For 12 crystals that contain oxygen, I computed the band gap, effective hole mass, formation energy and mean nearest-neighbour distance with VASP at the PBEsol level, and the results are collected in the following table. Whether each of these crystals can actually be made is not shown by such calculations. Some are known only on paper.

```
crystal     structure  band gap (eV)  hole mass (mₑ)  formation energy (eV/atom)  mean nearest-neighbour distance (Å)
La2Hf2O7        Fd-3m            4.3             0.7                     -3.6972                               2.1416
GdScO3           P3m1            3.2             1.0                     -3.5180                               2.1588
Ca2HfO4        I4/mmm            3.4             1.4                     -3.2492                               2.0717
HfTi2SiO8        Pmmm            1.3             2.3                     -3.0516                               1.9038
NbInSi2O8       I-4m2            3.0             2.4                     -2.5512                               1.7119
Mg2TaMoO6          R3            0.6             1.5                     -2.5038                               2.0046
Hf2SnPb3O9       P4mm            2.3             0.7                     -2.2686                               2.1373
AlBiO3           R-3c            2.5             1.0                     -2.1948                               2.0029
Sr2MoPbO6       Fm-3m            0.3             0.3                     -2.1524                               2.1758
AlGaIn2O6       P-3m1            1.7             2.7                     -2.1007                               1.9639
Sn3O4        P4_2/mbc            1.3             1.0                     -1.5279                               2.0947
MoSO6          P42_12            0.3             0.5                     -1.1835                               1.6876
```

A higher formation energy usually goes with a smaller band gap in this table. The tendency does not hold for AlBiO3 and HfTi2SiO8. The formation energy is -2.1948 eV/atom for AlBiO3 and -3.0516 eV/atom for HfTi2SiO8, so it is higher for AlBiO3, whereas the band gap of AlBiO3 (2.5 eV) is larger than that of HfTi2SiO8 (1.3 eV). AlGaIn2O6 and Mg2TaMoO6 also depart from the tendency. Although the formation energy of AlGaIn2O6 is higher, at -2.1007 eV/atom compared with -2.5038 eV/atom for Mg2TaMoO6, its band gap (1.7 eV) is larger than that of Mg2TaMoO6 (0.6 eV). A similar formation energy need not mean a similar band gap. AlBiO3 and Sr2MoPbO6 have formation energies of -2.1948 eV/atom and -2.1524 eV/atom, but band gaps of 2.5 eV and 0.3 eV.